This entry collects the Young's modulus, longitudinal speed of sound and maximum zone-centre phonon frequency without LO shift of 10 crystals of two elements. All values come from r2SCAN calculations run in VASP.

| crystal | structure | Young's modulus (GPa) | longitudinal speed of sound (km/s) | max. phonon at Γ, no LO shift (cm⁻¹) |
|---|---|---|---|---|
| MoN | WC type | 466 | 8.22 | 502.0 |
| MoP | WC type | 363 | 7.63 | 408.5 |
| Fe3Ge | Cu3Au type | 190 | 5.65 | 297.1 |
| YAs | rock salt | 139 | 5.35 | 176.6 |
| TaHg3 | Cu3Au type | 115 | 3.34 | 129.7 |
| PdO | P4_2/mmc | 103 | 5.33 | 606.9 |
| LaH2 | fluorite | 93 | 4.70 | 962.5 |
| AcN | wurtzite | 50 | 3.60 | 388.0 |
| CdS | zinc blende | 47 | 4.21 | 229.3 |
| NiCu2 | fluorite | 10 | 4.24 | 265.4 |

On the whole, the Young's modulus follows the longitudinal speed of sound. Where the longitudinal speed of sound is higher, the Young's modulus is usually higher too. Among the crystals that break the pattern are NiCu2 and TaHg3, where a higher longitudinal speed of sound for NiCu2 (4.24 km/s against 3.34 km/s) goes with a lower Young's modulus (10 GPa against 115 GPa). The Young's modulus ranges from 10 GPa for NiCu2 to 466 GPa for MoN.